# Band gap and effective electron mass of crystals that contain phosphorus

I run LAK calculations in VASP for 17 crystals that contain phosphorus, and the table shows the resulting band gap and effective electron mass. The mean atomic mass is taken from the formula, not from the calculations.

```
crystal        structure  mean atomic mass (u)  band gap (eV)  electron mass (mₑ)
TaRuP       half-Heusler                 104.3            1.0               0.314
CsSnP             P6_3mc                  94.2            0.9               0.179
In4SbP3            P-43m                  84.2            0.6               0.058
InP          zinc blende                  72.9            1.3               0.096
GaIn3P4            P-43m                  67.3            1.5               0.107
CaMg2BiP            P3m1                  65.7            1.0               0.388
AlIn3P4               Pm                  61.9            1.9               0.154
GaInP2             P-4m2                  61.6            1.6               0.122
Ga3InP4            P-43m                  56.0            1.9               0.155
GaP          zinc blende                  50.3            2.3               0.324
AlBSbP              P3m1                  47.6            1.2               0.282
RbSn4P3O12         F-43c                  42.3            4.0               1.127
TaPO5               C2/c                  41.7            4.3               0.909
TaPO5             P4/nmm                  41.7            4.5               2.511
NbPO5             P4/nmm                  29.1            3.7               1.785
NbPO5               C2/c                  29.1            3.4               0.939
VPO5                C2/c                  23.1            1.5               1.052
```

As a rule, though not a strict one, a crystal with a larger effective electron mass has a lower mean atomic mass. TaRuP and GaInP2 go against this: TaRuP has the larger effective electron mass (0.314 mₑ against 0.122 mₑ), yet its mean atomic mass is higher, 104.3 u against 61.6 u. Keep in mind that calculations like these say nothing about whether each crystal can be made. Some exist only on paper.